### Calculated lattice parameter a and density for crystals of space group P-6m2 that contain oxygen

We used VASP with r2SCAN+D3(BJ) to calculate the lattice parameter a and density of 9 crystals of space group P-6m2 that contain oxygen. The table shows what came out. The mean atomic mass in the table is not a calculated result, since it follows directly from the formula.

| crystal | a (Å) | mean atomic mass (u) | density (g/cm³) |
|---|---|---|---|
| HfZnGa2O6 | 3.31 | 47.9 | 6.9 |
| ZnGa2GeO6 | 3.18 | 37.3 | 5.8 |
| ZnGa2SnO6 | 3.33 | 42.0 | 6.1 |
| ZnGa2SiO6 | 3.13 | 32.9 | 5.3 |
| Na2LiSbO4 | 3.57 | 29.8 | 4.0 |
| MgGa2SiO6 | 3.15 | 28.8 | 4.8 |
| Ga2CuSiO6 | 3.09 | 32.7 | 5.2 |
| Ga2CdSiO6 | 3.28 | 37.6 | 5.4 |
| MgZnO2 | 3.46 | 30.4 | 4.6 |

We looked for a link between the lattice parameter a and the density, but in this table there is no clear one. In ZnGa2SiO6 3.13 Å, ZnGa2GeO6 3.18 Å, ZnGa2SnO6 3.33 Å, only one element is replaced, each time by the one below it in the same group, and the lattice parameter a keeps rising.